**Table of band gap and formation energy for crystals that contain selenium**

The table lists the band gap and formation energy of 13 crystals that contain selenium, calculated with r2SCAN in GPAW. The mean atomic mass follows from the formula of each crystal and therefore does not depend on the calculations.

```
crystal      structure  band gap (eV)  mean atomic mass (u)  formation energy (eV/atom)
Rb2Pt3Se4         Fmmm            1.3                119.12                      -0.805
Cd3Te2Se          C2/m            0.0                111.90                      -0.460
Cs4TeSe5            Cm            1.1                105.41                      -1.013
Sb2Se3            R-3m            0.0                 96.09                       0.127
InTlCu2Se4      P222_1            0.0                 95.27                      -0.436
PdSe         NiAs type            0.0                 92.70                      -0.290
TeSe3            Im-3m            0.0                 91.13                       0.212
Zr3HfSe8            P1            0.7                 90.33                      -1.462
Ni4WMo3Se16         C2            0.0                 82.08                      -0.297
ZrTiSe4          P-4m2            0.2                 75.83                      -1.082
Zn2CdSe2S         Imm2            1.7                 72.20                      -0.854
Zn4TeSeS2           Pm            1.5                 66.53                      -0.811
Mg6Te4SeS           Cm            1.0                 63.94                      -1.132
```

The formation energy is highest for TeSe3 (0.212 eV/atom) and lowest for Zr3HfSe8 (-1.462 eV/atom). There is a general tendency for the band gap to be smaller where the formation energy is higher. Compare Rb2Pt3Se4 (formation energy -0.805 eV/atom, band gap 1.3 eV) with ZrTiSe4 (formation energy -1.082 eV/atom, band gap 0.2 eV). The formation energy is higher for Rb2Pt3Se4, but the band gap is larger, contrary to the tendency.